Computed values of formation energy, elastic constant C44, shear modulus and elastic constant C11: crystals that contain vanadium

Calculations with SevenNet-l3i5 in SevenNet gave the formation energy, elastic constant C44, shear modulus and elastic constant C11 shown here for 10 crystals that contain vanadium.

| crystal | formation energy (eV/atom) | C44 (GPa) | shear modulus (GPa) | C11 (GPa) |
|---|---|---|---|---|
| VTl2CS (P-6m2) | 0.20 | 21.5 | 27 | 148.40 |
| V2SnC (P6_3/mmc) | -0.38 | 44.6 | 47 | 230.97 |
| VCrN2 (P4/mmm) | -0.75 | 28.1 | 51 | 338.87 |
| NbVC2 (P-6m2) | -0.25 | 74.5 | 68 | 367.12 |
| Ta4VN5 (I4/m) | -0.98 | 53.3 | 70 | 433.03 |
| VMoC (P3m1) | -0.30 | 72.7 | 72 | 301.24 |
| VWC (P3m1) | -0.27 | 100.6 | 90 | 364.49 |
| Ta4V2C3N3 (P-62m) | -0.65 | 104.8 | 124 | 383.06 |
| HfVCN (R3m) | -1.08 | 173.8 | 149 | 502.94 |
| ZrVC2 (P4/mmm) | -0.38 | 120.3 | 155 | 450.94 |

Crystals with a higher shear modulus tend to have a higher elastic constant C44. Against the trend, VCrN2, although its shear modulus (51 GPa) is higher than that of V2SnC (47 GPa), has an elastic constant C44 of 28.1 GPa, which is lower than the 44.6 GPa of V2SnC. VTl2CS has the lowest elastic constant C44 in the table, at 21.5 GPa. The highest elastic constant C44, 173.8 GPa, is found for HfVCN.

The calculations say nothing about whether all of these crystals can be prepared. Some are purely hypothetical.